### Elastic constant C33 and elastic constant C11 across crystals that contain oxygen

We collect here the elastic constant C33 and elastic constant C11 of 10 crystals that contain oxygen. MACE-MPA-0 calculations in MACE provide every value.

| crystal | C33 (GPa) | C11 (GPa) |
|---|---|---|
| NaLaHf2O6 (P4/mmm) | 331 | 318.4 |
| Zr2HfNbO8 (I-4) | 322 | 387.4 |
| TiAl2GaO6 (R3) | 303 | 357.2 |
| CaPbO2 (P-6m2) | 223 | 139.5 |
| CrFeO3 (R32) | 203 | 192.0 |
| Ba2LaSbO6 (R-3) | 168 | 178.3 |
| Ca2LaIrO6 (R-3) | 162 | 201.7 |
| NaLiNbO2 (P3m1) | 126 | 186.1 |
| GeO2 (P3_221) | 103 | 62.6 |
| NaAu3O2 (P-3m1) | 18 | 19.8 |

The elastic constant C11 and the elastic constant C33 mostly rise together in this table. One exception involves Ca2LaIrO6 and CaPbO2. Although Ca2LaIrO6 has the higher elastic constant C11, with 201.7 GPa against 139.5 GPa, its elastic constant C33 of 162 GPa is lower than that of CaPbO2, 223 GPa.